Ionisation energy, mean nearest-neighbour distance and electron affinity of sheets that contain phosphorus

Listed here are 8 sheets that contain phosphorus together with their ionisation energy, mean nearest-neighbour distance and electron affinity. The values come from RPBE calculations run in GPAW.

\begin{tabular}{lrrr}
\hline
crystal & ionisation energy (eV) & mean nearest-neighbour distance (Å) & electron affinity (eV) \\
\hline
Al3P2N & 4.70 & 1.98 & 2.87 \\
AlP & 5.27 & 2.29 & 3.01 \\
Al4PN3 & 4.79 & 1.89 & 3.18 \\
B3P2N & 4.38 & 1.61 & 3.43 \\
Al2PN & 4.61 & 1.94 & 3.62 \\
Al4P3N & 5.15 & 2.05 & 3.91 \\
Ga3P2N & 4.85 & 2.04 & 4.09 \\
BP & 5.08 & 1.87 & 4.13 \\
\hline
\end{tabular}

On the whole, the mean nearest-neighbour distance and the ionisation energy rise together: a larger mean nearest-neighbour distance mostly goes with a higher ionisation energy. For Al3P2N and BP, the relation is reversed. The mean nearest-neighbour distance of Al3P2N is larger (1.98 Å against 1.87 Å), but its ionisation energy is lower (4.70 eV against 5.08 eV). At 2.29 Å, the mean nearest-neighbour distance of AlP is the largest in the set. At the other end is B3P2N, with 1.61 Å.